## Calculated band gap and density of crystals that contain lithium

Calculated values of band gap and density are reported here for 8 crystals that contain lithium. All calculations used PBEsol as implemented in VASP.

```
crystal	structure	band gap (eV)	density (g/cm³)
Li2BrCl	Fd-3m	5.1	2.98
NaLi5Sb2	P3m1	0.6	2.99
Cs2LiYCl6	Fm-3m	4.8	3.43
LiSc2NbO6	Pm	3.7	3.51
Na2LiCo3O6	C2/m	0.9	5.07
LiSbTe2	C2	0.2	5.76
LiScPd2	P4/mmm	0.0	7.26
LiRhPb4	I422	0.0	11.64
```

The density ranges from 2.98 g/cm³ for Li2BrCl to 11.64 g/cm³ for LiRhPb4. Crystals with a larger band gap tend to have a lower density. LiSc2NbO6 and NaLi5Sb2 do not follow this tendency. LiSc2NbO6 has the larger band gap (3.7 eV against 0.6 eV), but its density is higher (3.51 g/cm³ against 2.99 g/cm³).

PBEsol usually underestimates band gaps relative to measurement.